**Table of effective electron mass and minimum direct gap for crystals that contain potassium**

I ran PBEsol calculations in GPAW 26.7.0 for 15 crystals that contain potassium, and the table collects the resulting effective electron mass and minimum direct gap. The average atomic mass is just a consequence of the composition, so it is not an output of the calculations.

```
crystal                   electron mass (mₑ)  minimum direct gap (eV)  mean atomic mass (u)
K5SnAs3 (P2_1/c)                       0.132                     0.59                    60
K3Na3Li6As4 (Cm)                       0.143                     0.75                    33
KBiS2 (R-3m)                           0.236                     1.68                    78
RbKSn2O3 (R-3m)                        0.266                     0.89                    59
K2Te (antifluorite)                    0.294                     2.26                    69
KCdCClO3 (P-6m2)                       0.338                     1.47                    35
KNaO (half-Heusler)                    0.360                     2.11                    26
KTaO3 (cubic perovskite)               0.387                     2.71                    54
K3ScF6 (Fm-3m)                         0.577                     6.30                    28
KHf2AlO6 (Amm2)                        0.580                     3.46                    52
K2MgH2F2 (I4/mmm)                      0.688                     4.67                    20
KInF4 (I-4m2)                          0.698                     4.08                    38
KNbO3 (R3m)                            0.761                     3.22                    36
K2BiPCO7 (P2_1/m)                      1.086                     3.93                    37
KTi2BiO6 (Pmm2)                        1.188                     2.89                    44
```

If you compare effective electron masses and minimum direct gaps, the crystals with the larger effective electron masses mostly also have the larger minimum direct gaps. KTi2BiO6 and K3ScF6 are a case where the trend breaks. Although KTi2BiO6 has the larger effective electron mass, at 1.188 mₑ versus 0.577 mₑ, its minimum direct gap is smaller, at 2.89 eV versus 6.30 eV. Looking at the effective electron mass, the range runs from 0.132 mₑ for K5SnAs3 up to 1.188 mₑ for KTi2BiO6. Averaged over the 3 entries that contain bismuth, the effective electron mass is 0.837 mₑ, compared with 0.435 mₑ for the remaining ones.